# Crystals that contain cadmium: densities of states near the Fermi level

The entries in the table are the densities of states near the Fermi level of 13 crystals that contain cadmium, computed with LDA in VASP. The geometries entering these calculations come from an earlier relaxation with PBEsol. The column with the mean atomic mass is taken from the formula of each crystal rather than computed.

\begin{tabular}{lrrr}
\hline
crystal & structure & DOS within 0.2 eV of the Fermi level (states/eV per atom) & mean atomic mass (u) \\
\hline
CdAu2Sn & F-43m & 0.4 & 156.3 \\
Mg2CdWTe6 & Fm-3m & 1.0 & 111.0 \\
Li2CdSnPb2 & R3m & 0.3 & 109.9 \\
Cd2TeSe & R-3m & 0.3 & 107.8 \\
NaScCdHg & P4mm & 0.8 & 95.2 \\
CdAg2PbTeS3 & Cm & 0.3 & 94.9 \\
Na2Cd2TeC & Pmm2 & 0.1 & 68.4 \\
Li2CdGe2Sn & R3m & 0.2 & 65.0 \\
Sr2CdTeS6 & I4/m & 0.2 & 60.8 \\
Cd2Co3Ni3N2 & Pmmm & 0.9 & 60.6 \\
Sr2CdMoS6 & I4/m & 0.7 & 57.6 \\
Cd2SiSnO6 & Fm-3m & 0.0 & 46.8 \\
Cd2MoSiO6 & Fm-3m & 0.4 & 44.5 \\
\hline
\end{tabular}

- Of the crystals listed, Mg2CdWTe6 has the highest density of states near the Fermi level, 1.0 states/eV per atom, and Cd2SiSnO6 the lowest, 0.0 states/eV per atom.
- The density of states near the Fermi level does not follow the mean atomic mass in any recognisable way here.
- In mean atomic mass, Mg2CdWTe6 and Li2CdSnPb2 hardly differ (111.0 u against 109.9 u). In density of states near the Fermi level, however, they are well apart, at 1.0 states/eV per atom and 0.3 states/eV per atom.

Not all of these crystals are necessarily possible to make, and calculations like these do not settle the matter. Some of them exist only on paper.